### Computed density and volume per atom for crystals that contain tellurium

We calculated the density and volume per atom of 10 crystals that contain tellurium with PBE, running the calculations in VASP 6.6.1. The table gathers the results. The mean atomic mass in the table is not a result of the calculations. It follows directly from the chemical formula.

| crystal | mean atomic mass (u) | density (g/cm³) | volume per atom (Å³) |
|---|---|---|---|
| Ni4Te3Se (P-3m1) | 87.07 | 8.11 | 17.8 |
| BiSb3Te3Se3 (Cm) | 119.40 | 6.07 | 32.6 |
| ZnSnTeC (I2_12_12_1) | 80.93 | 6.00 | 22.4 |
| BaSnTeO2 (P4/mmm) | 83.13 | 5.98 | 23.1 |
| GeSnTeSe (R3m) | 99.48 | 5.83 | 28.3 |
| In2CdTe4 (I-42m) | 121.78 | 5.46 | 37.1 |
| TiTeH2O6 (R-3) | 27.35 | 5.23 | 8.7 |
| MgZn2Te3 (P3m1) | 89.64 | 4.77 | 31.2 |
| Mg8Te3SeS4 (P3m1) | 49.03 | 2.97 | 27.4 |
| HfSi2GeTe8 (P3m1) | 110.67 | 2.73 | 67.3 |

There is a tendency here, though not a strict law. A higher mean atomic mass generally goes with a larger volume per atom. Ni4Te3Se and Mg8Te3SeS4 run against this tendency. Ni4Te3Se has the higher mean atomic mass of the two (87.07 u and 49.03 u), while its volume per atom is smaller (17.8 Å³ and 27.4 Å³). For volume per atom, the table runs from 8.7 Å³ for TiTeH2O6 up to 67.3 Å³ for HfSi2GeTe8.